We list 6 films with (10-10) faces in the table below. Each row shows the ionisation energy, minimum direct gap and mean nearest-neighbour distance of one crystal. These values were computed with PBEsol in Quantum ESPRESSO.

\begin{tabular}{lrrrrr}
\hline
crystal & crystal structure & film & ionisation energy (eV) & minimum direct gap (eV) & mean nearest-neighbour distance (Å) \\
\hline
CdTe(10-10) & wurtzite & 7.9 Å & 5.3 & 1.4 & 2.7534 \\
Al3GaIn2N6(10-10) & – & 9 Å, In at the surface & 5.2 & 1.2 & 1.9307 \\
CdSe(10-10) & wurtzite & 11.2 Å & 5.7 & 1.1 & 2.5888 \\
CdS(10-10) & NiAs type & 9.9 Å & 5.7 & 0.7 & 2.6683 \\
InAs(10-10) & wurtzite & 11.2 Å & 4.9 & 0.6 & 2.6063 \\
GaIn3N4(10-10) & – & 12 Å, Ga at the surface & 5.5 & 0.3 & 2.0332 \\
\hline
\end{tabular}

3 crystals in the table contain indium. Their mean ionisation energy is 5.2 eV. The mean for the other crystals is 5.6 eV. No clear link between the mean nearest-neighbour distance and the ionisation energy appears in this table.